**Band gap and volume per atom across crystals that contain oxygen**

Below you'll find 12 crystals that contain oxygen with their band gap and volume per atom. These are calculated values. The method was LDA+U, run in Quantum ESPRESSO 7.5.

```
crystal	structure	band gap (eV)	volume per atom (Å³)
MgZn3O4	Pm	1.8	11.490
KLaTi2O6	Fm-3m	2.0	11.527
KLaTi2O6	Amm2	2.1	11.585
Mg5ZnO6	P-6m2	3.0	10.726
ZnO	wurtzite	1.2	11.463
TiO2	I4_1/amd	2.3	11.207
VCdO3	Cmcm	1.1	15.556
BaCaZrTiO6	F-43m	2.7	12.768
ZrHfTi6O16	Pmmm	2.2	10.787
Mg3ZnO4	Pm-3m	2.8	9.126
MgZnO2	Pmmn	2.9	9.217
Ti2SiO2	I-4m2	0.0	15.167
```

Band gap and volume per atom mostly move in opposite directions. Where the band gap is larger, the volume per atom is usually smaller. BaCaZrTiO6 and ZnO go against this. BaCaZrTiO6 has the larger band gap, 2.7 eV against 1.2 eV. Yet its volume per atom is larger, 12.768 Å³ against 11.463 Å³. The mean band gap is 2.6 eV for the 4 crystals that contain magnesium. It is 1.7 eV for all others. The band gap ranges from 0.0 eV for Ti2SiO2 to 3.0 eV for Mg5ZnO6. One limit applies to the whole list. The calculations do not show whether the crystals can be made, and some are only on paper.